**Crystals that contain indium: minimum direct gaps**

What follows is a table of minimum direct gaps for 12 crystals that contain indium, computed with RPBE in GPAW. The crystal structures had been relaxed with PBEsol before these calculations. Keep in mind that the mean atomic mass is simply worked out from the formula.

\begin{tabular}{lrrr}
\hline
crystal & structure & mean atomic mass (u) & minimum direct gap (eV) \\
\hline
ScInSiSnO7 & P1 & 38.05 & 3.1 \\
In2Si2O7 & C2/m & 36.16 & 3.1 \\
AlGa2InO6 & R3 & 37.72 & 2.9 \\
ScInO3 & P6\_3/mmc & 41.55 & 2.6 \\
Ga3InP4 & P-4m2 & 55.99 & 1.5 \\
LiInAsCl & R3m & 58.03 & 1.1 \\
GaInTeS & Pmn2\_1 & 86.05 & 1.1 \\
AlGaIn2Se6 & Cm & 80.02 & 1.0 \\
ScAlGa4In2Se12 & P1 & 76.41 & 0.9 \\
In3AsP2 & P3m1 & 80.22 & 0.4 \\
AlGaInSb3 & Imm2 & 96.13 & 0.4 \\
InCuAsCl & R3m & 72.18 & 0.3 \\
\hline
\end{tabular}

Splitting the table, the 4 crystals that contain oxygen average 2.9 eV in minimum direct gap, and the others 0.8 eV. In general, a larger minimum direct gap goes with a lower mean atomic mass in this table. Against the tendency, GaInTeS and InCuAsCl stand the other way round in mean atomic mass: GaInTeS has the larger minimum direct gap (1.1 eV vs. 0.3 eV), but a mean atomic mass of 86.05 u, which is higher than 72.18 u.